For this table we took 9 crystals of three elements and ran PW91 calculations in SIESTA 5.4.2 to get their minimum direct gaps. Before any of this, the crystal structures had been relaxed with PBE. The mean atomic mass in the table was not a calculated result. It followed directly from the formula.

| crystal | structure | mean atomic mass (u) | minimum direct gap (eV) |
|---|---|---|---|
| GaAlN2 | P3m1 | 31 | 2.629 |
| CsClO3 | Pmn2_1 | 43 | 5.273 |
| ScInN2 | Pmmn | 47 | 1.764 |
| ZnWO4 | P2/c | 52 | 2.834 |
| Ga2CdS4 | I-4 | 54 | 2.154 |
| AgReO4 | I4_1/a | 60 | 2.516 |
| HfSnO4 | P-4m2 | 60 | 1.756 |
| Pb2SeS | R3m | 131 | 1.231 |
| Tl3SbTe3 | R3m | 160 | 0.687 |

Of all the crystals, CsClO3 had the largest minimum direct gap, 5.273 eV, and Tl3SbTe3 had the smallest minimum direct gap, 0.687 eV. On the whole, minimum direct gap and mean atomic mass pulled in opposite directions here. Where the minimum direct gap was larger, the mean atomic mass was mostly lower. An exception we marked was AgReO4. Its minimum direct gap of 2.516 eV was larger than the 1.764 eV of ScInN2, but its mean atomic mass of 60 u came out higher than the 47 u of ScInN2. We grouped together the 4 crystals that contain oxygen. Their minimum direct gap averaged 3.095 eV, while the other crystals averaged 1.693 eV.